**Crystals of space group C2/m: mean nearest-neighbour distance and degree of spin polarisation near the Fermi level**

Values of mean nearest-neighbour distance and degree of spin polarisation near the Fermi level are given for 7 crystals of space group C2/m. All were obtained from PBE calculations performed with GPAW 26.7.0.

| crystal | mean nearest-neighbour distance (Å) | degree of spin polarisation (%) |
|---|---|---|
| CoRh | 2.5528 | 9 |
| MnFeNi2 | 2.5015 | 6 |
| FeNi | 2.4662 | 62 |
| MnFe6 | 2.4485 | 48 |
| AlCo | 2.4327 | 25 |
| LaYCo4P4 | 2.3938 | 1 |
| Mn4AlGaC4 | 1.9264 | 46 |

The mean nearest-neighbour distance is largest for CoRh, at 2.5528 Å, and smallest for Mn4AlGaC4, at 1.9264 Å. In this table the degree of spin polarisation near the Fermi level and the mean nearest-neighbour distance show no clear relation.